For 8 crystals that contain rhenium, the Poisson's ratio, elastic constant C33 and elastic constant C12 were computed at the PBEsol level with the unnamed plane-wave code. The results are collected in the table.

| crystal | structure | Poisson's ratio | C33 (GPa) | C12 (GPa) |
|---|---|---|---|---|
| La2ReO5 | P4/n | 0.3106 | 161 | 114.59 |
| Re3W | P4/mmm | 0.3445 | 472 | 217.52 |
| Re2W3 | R-3m | 0.3017 | 591 | 261.29 |
| Ta2Re3 | R-3m | 0.2926 | 521 | 232.47 |
| NaInRe2O8 | I-4 | 0.3871 | 35 | 15.29 |
| BaReF6 | R-3m | 0.3208 | 112 | 41.32 |
| TaReMoP3 | P-6 | 0.2619 | 497 | 142.89 |
| Pt3Re | I4/mmm | 0.2948 | 481 | 259.15 |

The Poisson's ratio ranges from 0.2619 for TaReMoP3 to 0.3871 for NaInRe2O8. Where the Poisson's ratio is higher, the elastic constant C33 is, as a rule, lower. Against this trend, the elastic constant C33 of Re2W3 (591 GPa) is higher than that of TaReMoP3 (497 GPa), even though the Poisson's ratio of Re2W3 (0.3017) is higher than that of TaReMoP3 (0.2619).